For 14 sheets that contain sulfur, the minimum direct gap, ionisation energy and electron affinity were calculated with LDA using GPAW 26.7.0 and are given below. Before the calculations, each crystal structure was relaxed with PBE.

```
crystal   minimum direct gap (eV)  ionisation energy (eV)  electron affinity (eV)
Sb2S3                         1.2                   5.568                    4.46
NbReWS6                       1.4                   5.980                    4.72
NbReS4                        1.5                   5.969                    4.77
WMo2S6                        1.7                   6.126                    4.45
BiAsS3                        1.0                   6.376                    5.49
InBiS3                        1.7                   6.682                    5.09
GaS                           2.3                   6.275                    4.09
ZrTiPtS6                      1.1                   6.319                    5.53
As4Se3S3                      1.1                   5.782                    5.14
Bi5SbS9                       1.0                   6.411                    5.64
BiPS3                         0.7                   6.134                    5.60
Hf3Se2S4                      1.0                   6.138                    5.34
Bi4Se3S3                      1.1                   6.335                    5.59
MoS3                          1.3                   6.460                    5.42
```

In most cases, the minimum direct gap is smaller where the electron affinity is larger. Compared with Sb2S3, InBiS3 has a larger electron affinity, 5.09 eV against 4.46 eV, and nevertheless a larger minimum direct gap, 1.7 eV against 1.2 eV. ZrTiPtS6 and Hf3Se2S4 break the trend as well: the electron affinity of ZrTiPtS6 is larger (5.53 eV against 5.34 eV), while its minimum direct gap is larger (1.1 eV against 1.0 eV).